## Calculated change in volume per atom and density of states near the Fermi level of point defects in crystals that contain oxygen

Using the unnamed code at the HSE06 level, we obtain the change in volume per atom and density of states near the Fermi level of 8 point defects in crystals that contain oxygen, listed in the table.

\begin{tabular}{lrrrr}
\hline
crystal & crystal structure & defect & change in volume (\%) & DOS within 0.4 eV of the Fermi level (states/eV per atom) \\
\hline
Nb4O5 & P4\_2/nmc & 10\% N & -0.414 & 0.24 \\
Zr4O & R-3 & C-doped, cell of 30 atoms & 0.826 & 0.43 \\
IrO2 & rutile & Ti-doped, cell of 24 atoms & 0.075 & 0.31 \\
CdO & rock salt & 12.5\% As & 9.106 & 0.26 \\
NbO & Pm-3m & 8.33\% W & -0.651 & 0.30 \\
La2BiO2 & I4/mmm & N-doped, cell of 25 atoms & 2.021 & 0.15 \\
VO2 & P4\_2/mnm & 12.5\% Co & -1.960 & 0.02 \\
RuO2 & rutile & 25\% Zr & 6.917 & 0.24 \\
\hline
\end{tabular}

Comparing the change in volume per atom with the density of states near the Fermi level, we see no consistent pattern. CdO with 12.5% As gives the largest change in volume per atom, 9.106 %. At the other end, VO2 with 12.5% Co gives −1.960 %.